None of the numbers below were measured. The minimum direct gaps of these 6 crystals that contain caesium were calculated with PBEsol in ABINIT 10.8.3. One property here is not a result of the calculations at all: the mean atomic mass follows from the formula alone.

```json
[
  {"crystal": "CsKPtF6 (F-43m)", "minimum direct gap (eV)": 2.661, "mean atomic mass (u)": 53.45},
  {"crystal": "CsI (rock salt)", "minimum direct gap (eV)": 3.907, "mean atomic mass (u)": 129.91},
  {"crystal": "Cs2O (R-3m)", "minimum direct gap (eV)": 1.497, "mean atomic mass (u)": 93.94},
  {"crystal": "CsPbICl2 (P4/mmm)", "minimum direct gap (eV)": 1.344, "mean atomic mass (u)": 107.58},
  {"crystal": "CsPbCl3 (cubic perovskite)", "minimum direct gap (eV)": 1.840, "mean atomic mass (u)": 89.29},
  {"crystal": "Cs4Au6S5 (P31m)", "minimum direct gap (eV)": 2.250, "mean atomic mass (u)": 124.92}
]
```

Whatever the minimum direct gap, the mean atomic mass seems to go its own way in this table. CsI has the largest minimum direct gap in the table, at 3.907 eV, and CsPbICl2 the smallest, at 1.344 eV.